## Calculated values: band gaps of crystals that contain aluminium

The following 16 crystals that contain aluminium are shown with band gaps. The calculations used WC and were run in SIESTA. The structures were relaxed with PBE before these calculations. The mean atomic mass is fixed by the formula. It is not an output of the calculations.

```
crystal                    band gap (eV)  mean atomic mass (u)
LaAlO3 (cubic perovskite)            3.4                 42.78
AlF3 (R-3c)                          7.4                 20.99
AlNi12Si2Ge (I4/mmm)                 0.0                 53.76
AlIn5N6 (R3)                         0.2                 57.09
Cs2AlCuI6 (Fm-3m)                    0.0                111.77
LaAl2BiO6 (R32)                      2.5                 49.78
AlGaIn2N4 (Pm)                       0.8                 47.80
AlCo (P2_13)                         0.0                 42.96
Al3BiO6 (R3)                         2.6                 38.59
AlInCo4Ru2 (R-3m)                    0.0                 72.46
GaAlSb2 (R3m)                        0.2                 85.06
AlIn2N3 (P-3m1)                      0.9                 49.77
Al2GaAsN2 (P2_1)                     2.0                 37.77
Al2Ga3InN6 (P3m1)                    0.9                 38.50
YAlBi2O6 (P4/mmm)                    0.0                 62.98
Al3InP4 (P-43m)                      1.7                 39.96
```

Most pairs of crystals follow one pattern. The one with the larger band gap has the lower mean atomic mass. An exception is AlIn5N6. It has a larger band gap than AlCo (0.2 eV and 0.0 eV), yet a higher mean atomic mass (57.09 u and 42.96 u). Band gaps from WC are usually smaller than measured ones.